### Table of density of states near the Fermi level and distance to the site's neighbours, point defects in crystals that contain tin

The table lists the density of states near the Fermi level and distance to the site's neighbours of 12 point defects in crystals that contain tin. All values were calculated with PBE in VASP.

| crystal | crystal structure | defect | DOS within 0.4 eV of the Fermi level (states/eV per atom) | mean distance to neighbours (Å) |
|---|---|---|---|---|
| Cu4SnN4 | P-43m | 25% C | 0.639 | 2.06 |
| CdSn5O6 | Pmm2 | Sb-doped, cell of 24 atoms | 0.139 | 2.11 |
| Si2Sn | Cm | 6.25% P | 0.167 | 2.48 |
| Ni2AgSn | R-3m | 25% Cu, +1.6% biaxial strain in the (111) plane | 0.625 | 2.58 |
| AgSnSe2 | R-3m | 14.3% Ti | 0.308 | 2.63 |
| Cu3Sn2Bi | P-3m1 | 8.33% As | 0.413 | 2.64 |
| NbSnS2 | P6_3/mmc | As-doped, cell of 32 atoms | 0.326 | 2.71 |
| SiGe4Sn3 | P-43m | Sb-doped, cell of 32 atoms | 0.140 | 2.72 |
| Cu5AgSn2 | Pmm2 | 25% Ga | 0.271 | 2.77 |
| Cu3Sn | P6_3/mmc | In-doped, cell of 24 atoms | 0.280 | 2.78 |
| Au5Sn | R32 | Al-doped, cell of 24 atoms | 0.304 | 2.90 |
| LiPt2Sn | P6_3/mmc | Ni-doped, cell of 32 atoms | 0.506 | 3.05 |

Top of the range in distance to the site's neighbours: Ni-doped LiPt2Sn, 3.05 Å. Bottom: Cu4SnN4 with 25% C, 2.06 Å. Sorting by density of states near the Fermi level does not sort the distance to the site's neighbours in any clear way. The density of states near the Fermi level hardly separates Sb-doped CdSn5O6 (0.139 states/eV per atom) from Sb-doped SiGe4Sn3 (0.140 states/eV per atom). The distance to the site's neighbours does, at 2.11 Å and 2.72 Å.